**Crystals that contain indium: volume per atom, density and density of states near the Fermi level**

For 10 crystals that contain indium, volume per atom, density and density of states near the Fermi level were computed. The method was PBEsol, and the program was VASP 6.6.1. The table shows the results. The mean atomic mass follows directly from the formula. It was not calculated.

| crystal | structure | volume per atom (Å³) | density (g/cm³) | DOS within 0.2 eV of the Fermi level (states/eV per atom) | mean atomic mass (u) |
|---|---|---|---|---|---|
| NaInPtPb | F-43m | 20.334 | 11.0 | 0.34 | 135.02 |
| InWO2 | R-3m | 13.124 | 10.5 | 0.39 | 82.66 |
| GaInAu2O4 | C2/m | 13.277 | 10.0 | 0.14 | 80.31 |
| InAg2 | P6_3/mmc | 18.433 | 9.9 | 0.23 | 110.19 |
| In3Ag | I4/mmm | 22.597 | 8.3 | 0.41 | 113.08 |
| In2Cd | I4/mmm | 24.644 | 7.7 | 0.42 | 114.02 |
| VInAs | C2 | 17.571 | 7.6 | 0.61 | 80.23 |
| In5Sn | C2/m | 25.768 | 7.4 | 0.47 | 115.47 |
| In2Se3 | R-3m | 23.920 | 6.5 | 0.87 | 93.31 |
| In2TeC | R3m | 24.381 | 6.3 | 0.02 | 92.31 |

The density is highest for NaInPtPb (11.0 g/cm³) and lowest for In2TeC (6.3 g/cm³). Where the volume per atom is larger, the density is mostly lower. NaInPtPb and GaInAu2O4 break the trend. The volume per atom is larger for NaInPtPb (20.334 Å³) than for GaInAu2O4 (13.277 Å³). The density is higher for NaInPtPb (11.0 g/cm³) than for GaInAu2O4 (10.0 g/cm³). Density is mean atomic mass divided by volume per atom. For NaInPtPb the volume per atom is larger than for GaInAu2O4. But the mean atomic mass is 135.02 u against 80.31 u. The heavier atoms make NaInPtPb the denser crystal.